### Computed volume per atom and minimum direct gap of selected crystals that contain selenium

This table gives volume per atom and minimum direct gap for 9 crystals that contain selenium. None of these values are measured. They come from PBE+D3(BJ) calculations carried out in VASP.

```
crystal    structure  volume per atom (Å³)  minimum direct gap (eV)
Sc4Te5Se          Cm                 26.69                      0.2
MgHgSe2        P-6m2                 29.26                      0.3
Zr3TiSe8        Pmm2                 24.95                      0.5
Zr3HfSe8        Pmm2                 25.79                      0.7
ScSbSe3         Pnma                 23.22                      1.0
Mo4Se7S           Pm                 19.43                      1.1
W3MoSe4S4       Pmm2                 18.56                      1.1
W2Se3S          P2/m                 19.26                      1.1
In2SeS        P2_1/m                 24.59                      1.2
```

Crystals with a larger minimum direct gap mostly have a smaller volume per atom, though this is a tendency and not a strict rule. In2SeS and Mo4Se7S go against this trend. In2SeS has the larger minimum direct gap of the two (1.2 eV against 1.1 eV), yet its volume per atom (24.59 Å³) is larger than that of Mo4Se7S (19.43 Å³). The volume per atom is largest for MgHgSe2 (29.26 Å³) and smallest for W3MoSe4S4 (18.56 Å³). Averaged over the 4 crystals that contain sulfur, the volume per atom is 20.46 Å³. For the remaining crystals the mean is 25.98 Å³.